# Calculated band gap, mean nearest-neighbour distance, density and effective electron mass of crystals of space group R3m

Values of band gap, mean nearest-neighbour distance, density and effective electron mass for 9 crystals of space group R3m are given below. They were calculated with VASP 6.6.1 at the SCAN level.

```
crystal     band gap (eV)  mean nearest-neighbour distance (Å)  density (g/cm³)  electron mass (mₑ)
InBN2                1.13                                 1.70            6.055               0.185
AlTlAsP              0.39                                 2.44            5.657               0.038
GaBN2                3.34                                 1.65            5.241               0.433
ScAl2Ga2N5           2.97                                 1.93            4.425               0.247
CsClO3               5.90                                 1.83            3.774               1.385
YAlAsP               1.72                                 2.48            3.430               0.623
AlBN2                3.75                                 1.64            3.344               0.417
Al5Sb2P3             0.58                                 2.42            3.297               0.341
Al3GaInP5            1.44                                 2.38            3.269               0.357
```

A larger band gap tends to go with a larger effective electron mass. This is a tendency, not a strict rule. ScAl2Ga2N5 and Al3GaInP5 go against this tendency. ScAl2Ga2N5 has the larger band gap of the two (2.97 eV against 1.44 eV). Yet its effective electron mass is smaller: 0.247 mₑ against 0.357 mₑ. Of the crystals listed, 6 contain aluminium. Their mean effective electron mass is 0.337 mₑ, against 0.668 mₑ for the others.